For each of 6 crystals of space group P3m1, we calculated the mean nearest-neighbour distance, Young's modulus and elastic constant C12 with r2SCAN, using the unnamed code.

| crystal | mean nearest-neighbour distance (Å) | Young's modulus (GPa) | C12 (GPa) |
|---|---|---|---|
| InBPN | 1.8199 | 200 | 68.54 |
| Nb2WCN2 | 2.1973 | 576 | 231.03 |
| Ta2NbSiC4 | 2.0040 | 232 | 129.15 |
| V2WCN2 | 2.0967 | 640 | 207.39 |
| AlInAsP | 2.4792 | 96 | 48.70 |
| Ta2WCN2 | 2.1979 | 630 | 228.80 |

Nb2WCN2 has the highest elastic constant C12 in the set, at 231.03 GPa, while the lowest elastic constant C12 belongs to AlInAsP, at 48.70 GPa. Sorting the table by Young's modulus shows the elastic constant C12 mostly increasing along with it.

V2WCN2 goes against the trend when set beside Nb2WCN2. Its Young's modulus is higher, 640 GPa against 576 GPa, while its elastic constant C12 is lower, 207.39 GPa against 231.03 GPa. If we split the table into crystals that contain tungsten and those that do not, the 3 in the first group have a mean elastic constant C12 of 222.41 GPa and the rest a mean of 82.13 GPa. Along V2WCN2 207.39 GPa, Nb2WCN2 231.03 GPa, Ta2WCN2 228.80 GPa, where one element moves down its group, the elastic constant C12 does not change in one direction.